Here are the mean nearest-neighbour distance and band gap for 15 crystals of three elements. All values were calculated with PBE+D3, using CP2K.

```
crystal	mean nearest-neighbour distance (Å)	band gap (eV)
ZnSiN2 (R3m)	1.783	0.79
Ge2CO2 (I-4m2)	1.857	1.38
Li5PH2 (P4/mmm)	2.043	0.84
GaAlN2 (P4/mmm)	2.081	0.93
TlHg3O2 (Pmma)	2.286	0.00
GaAlP2 (P-4m2)	2.370	1.64
Zn4Se3S (Cm)	2.392	1.44
Zn2TeSe (P3m1)	2.515	0.51
GaInSe3 (P6_3/mmc)	2.609	0.00
In2SbAs (R3m)	2.718	0.00
NaLuS2 (R-3m)	2.727	2.35
ZnPbTe2 (P3m1)	2.779	0.31
K5CuSe3 (P-62m)	2.902	0.59
NaAgBr2 (R-3m)	2.924	2.06
Ca2CdGe (Fmmm)	3.162	0.00
```

The mean nearest-neighbour distance does not follow the band gap in any obvious pattern here.